## Table of surface energy and ionisation energy for films that contain indium

Calculations with PBE in the unnamed code gave the surface energy and ionisation energy shown here. The table contains 9 films that contain indium.

| crystal | crystal structure | film | surface energy (J/m²) | ionisation energy (eV) |
|---|---|---|---|---|
| Ga3InSb4(11-20) | R3m | 6.7 Å | 0.41 | 4.60 |
| In3Sb2As(010) | Imm2 | 20.7 Å | 0.35 | 4.55 |
| InAs(110) | zinc blende | 10.9 Å | 0.45 | 4.85 |
| InCuO2(11-20) | R3m | 3.5 Å | 0.50 | 5.13 |
| AlInSbAs(11-20) | P3m1 | 6.5 Å | 0.45 | 5.08 |
| GaInAsN(11-20) | R3m | 3.7 Å | -0.05 | 5.19 |
| In4As2PN(010) | Cm | 6.2 Å | 0.51 | 5.03 |
| InBPN(11-20) | P3m1 | 10.1 Å | 0.56 | 4.60 |
| ScAlIn2N4(010) | Cm | 5.2 Å | 1.40 | 4.64 |

No clear link between the surface energy and the ionisation energy appears in these data. The ionisation energy ranges from 4.55 eV for In3Sb2As(010) to 5.19 eV for GaInAsN(11-20).